Band gaps of crystals of space group P1

We calculated band gaps for 10 crystals of space group P1 with r2SCAN, using VASP, and put the results in the table below. The mean atomic mass follows directly from the chemical formula, so no calculation was needed for it.

| crystal | band gap (eV) | mean atomic mass (u) |
|---|---|---|
| Si | 0.81 | 28 |
| Mg7ZnS8 | 4.19 | 31 |
| Cs4Mg3P4O16 | 0.02 | 36 |
| SiGe | 0.00 | 50 |
| CdS | 1.62 | 72 |
| NaScTe2 | 0.00 | 81 |
| WS2 | 1.15 | 83 |
| In2BiP | 0.03 | 117 |
| PbS | 1.40 | 120 |
| PbSe2 | 0.00 | 122 |

Sorting by band gap doesn't put mean atomic mass in any recognisable order here.